A comparison of band gaps for crystals of three elements

For this report, the band gaps of 8 crystals of three elements were calculated with B1WC using VASP 6.6.1, and the results are collected in the following table. Before these calculations, the structures of the crystals had been relaxed with a different method, HSE06. The column for mean atomic mass follows from the formula alone and is therefore not a calculated result.

\begin{tabular}{lrrr}
\hline
crystal & structure & band gap (eV) & mean atomic mass (u) \\
\hline
MgCd2S3 & Immm & 1.6 & 57.55 \\
ZrSiSe4 & I4\_1/amd & 1.7 & 72.53 \\
SrCa2Te3 & Immm & 2.4 & 91.76 \\
CuScO2 & R-3m & 3.6 & 35.12 \\
CdSiO3 & R-3 & 3.9 & 37.70 \\
GaBN2 & P-4m2 & 4.3 & 27.14 \\
YCuS2 & R-3m & 3.0 & 54.14 \\
CdPbO3 & R-3 & 1.1 & 73.52 \\
\hline
\end{tabular}

- The two ends of the range of band gap are GaBN2, with the largest band gap of 4.3 eV, and CdPbO3, with the smallest band gap of 1.1 eV.
- There is a tendency in the table for a higher mean atomic mass to go together with a smaller band gap, even if not every crystal fits it.
- An example that breaks the trend is SrCa2Te3, whose mean atomic mass of 91.76 u is higher than the 57.55 u of MgCd2S3, but whose band gap of 2.4 eV is larger than the 1.6 eV of MgCd2S3.